The table lists the change in volume per atom, distance to the site's neighbours and maximum gap near the Fermi level of 10 nickel-doped crystals. All values were calculated with HSE06 in the unnamed plane-wave code.

```
crystal    crystal structure                      defect  change in volume (%)  mean distance to neighbours (Å)  max. gap near the Fermi level (eV)
GeO2                P4_12_12  Ni-doped, cell of 24 atoms                  0.20                             1.77                                 1.7
AlN                 wurtzite  Ni-doped, cell of 72 atoms                  0.18                             1.93                                 2.8
CuPN2                  I-42d  Ni-doped, cell of 64 atoms                 −0.06                             2.10                                 2.8
Ga2O3                   C2/m  Ni-doped, cell of 30 atoms                 −0.10                             1.84                                 3.0
Ge                  P4_32_12  Ni-doped, cell of 48 atoms                 −0.60                             2.35                                 0.3
Cu2ZnSnS4                I-4  Ni-doped, cell of 32 atoms                 −0.75                             2.30                                 0.7
La3Au3Bi4              I-43d  Ni-doped, cell of 40 atoms                 −0.93                             2.91                                 0.6
PbTe               rock salt  Ni-doped, cell of 32 atoms                 −1.04                             3.05                                 1.3
BaSi2                   Pnma  Ni-doped, cell of 24 atoms                 −1.15                             2.39                                 0.6
CuInS2                 I-42d  Ni-doped, cell of 40 atoms                 −1.99                             2.26                                 0.6
```

Look at the maximum gap near the Fermi level and the distance to the site's neighbours side by side. Where the maximum gap near the Fermi level is larger, the distance to the site's neighbours is mostly smaller. An exception appears with Ni-doped PbTe and Ni-doped Ge. Of the two, Ni-doped PbTe has the larger maximum gap near the Fermi level: 1.3 eV versus 0.3 eV. Its distance to the site's neighbours, however, is larger: 3.05 Å versus 2.35 Å. Of all crystals in the table, Ni-doped Ga2O3 has the largest maximum gap near the Fermi level, at 3.0 eV. The smallest maximum gap near the Fermi level belongs to Ni-doped Ge, at 0.3 eV.